### Calculated maximum zone-centre phonon frequency without LO shift, minimum optical phonon frequency and static permittivity for crystals of space group R3m that contain nitrogen

Values of maximum zone-centre phonon frequency without LO shift, minimum optical phonon frequency and static permittivity were calculated for 16 crystals of space group R3m that contain nitrogen using PBEsol in VASP 6.6.1 and are tabulated here.

| crystal | max. phonon at Γ, no LO shift (cm⁻¹) | min. optical phonon at Γ (cm⁻¹) | static relative permittivity |
|---|---|---|---|
| Y2ScGaN4 | 605.62 | 77.9 | 59.0 |
| Sc2AlGaN4 | 703.87 | 114.5 | 44.2 |
| ScBN2 | 978.04 | 165.0 | 22.4 |
| SrCaNF | 452.90 | 123.7 | 21.3 |
| BaSrBrN | 364.52 | 68.3 | 19.4 |
| HfSiGe4N8 | 951.26 | 144.1 | 16.7 |
| YGaN2 | 644.07 | 96.1 | 14.0 |
| KLaBrN | 369.41 | 71.2 | 13.3 |
| BaHfN2 | 788.20 | 69.8 | 12.5 |
| YAlN2 | 706.41 | 131.2 | 12.4 |
| GaBN2 | 1067.42 | 260.0 | 10.9 |
| AlBPN | 857.80 | 194.3 | 9.9 |
| AlB4P4N | 892.87 | 122.7 | 9.7 |
| MgSiN2 | 1044.52 | 198.1 | 9.4 |
| AgCNO | 2185.81 | 52.8 | 6.6 |
| LiCSN | 2193.44 | 98.0 | 4.1 |

Y2ScGaN4 shows the highest static permittivity in the table (59.0). The lowest static permittivity belongs to LiCSN (4.1). There is an inverse tendency: where the maximum zone-centre phonon frequency without LO shift is higher, the static permittivity is usually lower. ScBN2 is an exception to this: its maximum zone-centre phonon frequency without LO shift is higher than that of KLaBrN (978.04 cm⁻¹ against 369.41 cm⁻¹), yet its static permittivity is higher (22.4 against 13.3). A further case concerns HfSiGe4N8 and YAlN2. Here HfSiGe4N8 has the higher maximum zone-centre phonon frequency without LO shift, 951.26 cm⁻¹ against 706.41 cm⁻¹ for YAlN2, and its static permittivity (16.7) is still higher than that of YAlN2 (12.4). A close match in maximum zone-centre phonon frequency without LO shift (703.87 cm⁻¹ for Sc2AlGaN4, 706.41 cm⁻¹ for YAlN2) does not carry over to static permittivity, which is 44.2 for Sc2AlGaN4 and 12.4 for YAlN2. Calculations of this kind do not show whether all of these crystals can be made. Some of them exist only on paper.